Transverse speed of sound, longitudinal speed of sound and density, calculated with MACE-MPA-0 in MACE, for 11 crystals of space group P4/mmm that contain oxygen. Values are below.

```json
[
  {"crystal": "NaLaNb2O6", "transverse speed of sound (km/s)": 3.164, "longitudinal speed of sound (km/s)": 6.844, "density (g/cm³)": 5.6},
  {"crystal": "Sr3Ti2NbO9", "transverse speed of sound (km/s)": 4.316, "longitudinal speed of sound (km/s)": 7.627, "density (g/cm³)": 5.2},
  {"crystal": "CaCuO2", "transverse speed of sound (km/s)": 3.840, "longitudinal speed of sound (km/s)": 6.838, "density (g/cm³)": 4.7},
  {"crystal": "CsNb2BiO7", "transverse speed of sound (km/s)": 2.431, "longitudinal speed of sound (km/s)": 4.549, "density (g/cm³)": 5.9},
  {"crystal": "Ba2HfTiO6", "transverse speed of sound (km/s)": 3.739, "longitudinal speed of sound (km/s)": 6.450, "density (g/cm³)": 7.1},
  {"crystal": "BaHf2SnO6", "transverse speed of sound (km/s)": 3.093, "longitudinal speed of sound (km/s)": 5.785, "density (g/cm³)": 8.1},
  {"crystal": "ScAlIn2O6", "transverse speed of sound (km/s)": 3.073, "longitudinal speed of sound (km/s)": 6.089, "density (g/cm³)": 5.5},
  {"crystal": "AlCoBi2O6", "transverse speed of sound (km/s)": 3.077, "longitudinal speed of sound (km/s)": 5.339, "density (g/cm³)": 8.9},
  {"crystal": "Cd2SO", "transverse speed of sound (km/s)": 2.290, "longitudinal speed of sound (km/s)": 4.765, "density (g/cm³)": 6.7},
  {"crystal": "Mg3ZnO4", "transverse speed of sound (km/s)": 4.771, "longitudinal speed of sound (km/s)": 8.147, "density (g/cm³)": 4.3},
  {"crystal": "BaGe2PbO6", "transverse speed of sound (km/s)": 3.344, "longitudinal speed of sound (km/s)": 5.896, "density (g/cm³)": 7.9}
]
```

Most crystals here follow one pattern. The higher the longitudinal speed of sound, the lower the density. A few break it. BaHf2SnO6 is an exception with respect to CsNb2BiO7. Its longitudinal speed of sound is higher (5.785 km/s against 4.549 km/s), but its density is higher (8.1 g/cm³ against 5.9 g/cm³). The density of AlCoBi2O6 is the highest here, 8.9 g/cm³. That of Mg3ZnO4 is the lowest, 4.3 g/cm³.